Calculated density and volume per atom of crystals with the Heusler structure

We calculated the density and volume per atom of 9 crystals with the Heusler structure with PBEsol, using CP2K, and the results are listed below. The mean atomic mass in the table is not a calculated result. It follows directly from the formula.

| crystal | density (g/cm³) | volume per atom (Å³) | mean atomic mass (u) |
|---|---|---|---|
| ZrAlNi2 | 7.0 | 13.945 | 58.90 |
| TaNbW2 | 16.1 | 16.527 | 160.38 |
| HfAlNi2 | 9.8 | 13.650 | 80.71 |
| Sc2NiPd | 6.5 | 16.395 | 63.76 |
| TiAlNi2 | 6.4 | 12.402 | 48.06 |
| LuZrRu2 | 11.3 | 17.235 | 117.08 |
| Ni2ReSi | 11.6 | 11.842 | 82.92 |
| HfAlPd2 | 10.8 | 16.127 | 104.58 |
| LuPd2Sn | 11.3 | 18.533 | 126.63 |

Among these crystals, LuPd2Sn has the largest volume per atom (18.533 Å³) and Ni2ReSi the smallest (11.842 Å³). On the whole, a higher mean atomic mass goes with a larger volume per atom in this table. Expect some exceptions. Compare Ni2ReSi with ZrAlNi2: Ni2ReSi has a higher mean atomic mass (82.92 u versus 58.90 u), and still its volume per atom of 11.842 Å³ is smaller than the 13.945 Å³ of ZrAlNi2. Taking only the 5 crystals that contain nickel, the mean volume per atom comes to 13.647 Å³. The rest of the table gives 17.105 Å³.